We look at 8 films with (100) faces in this table. The work function and density of states near the Fermi level were calculated with RPBE, using SIESTA.

```
crystal          crystal structure                    film  work function (eV)  DOS within 0.2 eV of the Fermi level (states/eV per atom)
CoNi3Si4(100)                    –  8 Å, Si at the surface                 4.8                                                       0.49
NiSi(100)                     Pnma                  10.2 Å                 4.6                                                       0.40
MnAlGe(100)                      –  8 Å, Mn at the surface                 4.3                                                       0.52
MnAl2FeGe2(100)                  –  8 Å, Fe at the surface                 4.3                                                       0.55
CoNi3Si3Sn(100)                  –  8 Å, Sn at the surface                 4.3                                                       0.40
AlCoNi3Si3(100)                  –  8 Å, Al at the surface                 4.2                                                       0.68
InNi2Sb(100)                Pmn2_1                   5.7 Å                 4.1                                                       0.73
CuAg2Sn(100)                  Pmmn                   4.7 Å                 4.1                                                       0.55
```

In most cases a larger work function goes with a lower density of states near the Fermi level. Compare CoNi3Si4(100) with CoNi3Si3Sn(100). The work function is 4.8 eV for CoNi3Si4(100) and 4.3 eV for CoNi3Si3Sn(100). By the tendency, you would expect the opposite of what we find: the density of states near the Fermi level of CoNi3Si4(100) is higher, 0.49 states/eV per atom against 0.40 states/eV per atom.